### Point defects in crystals that contain sulfur: calculated change in volume per atom and distance to the site's neighbours

Calculated values of change in volume per atom and distance to the site's neighbours are reported here for 13 point defects in crystals that contain sulfur. They were obtained with UPET 0.3.1 at the PET-OMat-S+D3(BJ) level.

| crystal | crystal structure | defect | change in volume (%) | mean distance to neighbours (Å) |
|---|---|---|---|---|
| Sb2Te2S | R3m | As-doped, cell of 35 atoms | −1.5 | 2.991 |
| Sn2Se3S | P2_1/m | 25% In | −4.8 | 2.731 |
| Al4TeSe2S | P3m1 | 6.25% Sn, +0.75% biaxial strain in the (0001) plane | 0.3 | 2.656 |
| MoSeS | P-3m1 | As-doped, cell of 24 atoms | −0.6 | 2.571 |
| Sc2S3 | Fddd | Br-doped, cell of 40 atoms | 0.3 | 2.783 |
| Cu2ZnSnS4 | I-4 | Ti-doped, cell of 40 atoms | −1.1 | 2.297 |
| ZrHfSnS6 | P3m1 | Se-doped, cell of 36 atoms | 0.8 | 2.678 |
| WMoTeS3 | P3m1 | P-doped, cell of 24 atoms | −1.2 | 2.460 |
| Na2SO4 | Fddd | 16.7% V | 2.7 | 1.733 |
| MgZnCdS3 | P3m1 | Br-doped, cell of 24 atoms | 1.8 | 2.780 |
| WMoS4 | P-3m1 | Fe-doped, cell of 48 atoms | −0.7 | 2.305 |
| ZrHf3Se2S6 | Cm | I-doped, cell of 24 atoms | 1.6 | 2.922 |
| Sb2SeSI2 | Pmc2_1 | Bi-doped, cell of 24 atoms | 1.6 | 2.990 |

The data do not reveal any clear connection between the change in volume per atom and the distance to the site's neighbours. As-doped Sb2Te2S shows the largest distance to the site's neighbours of all entries, 2.991 Å. At the other end of the range lies Na2SO4 with 16.7% V, with 1.733 Å.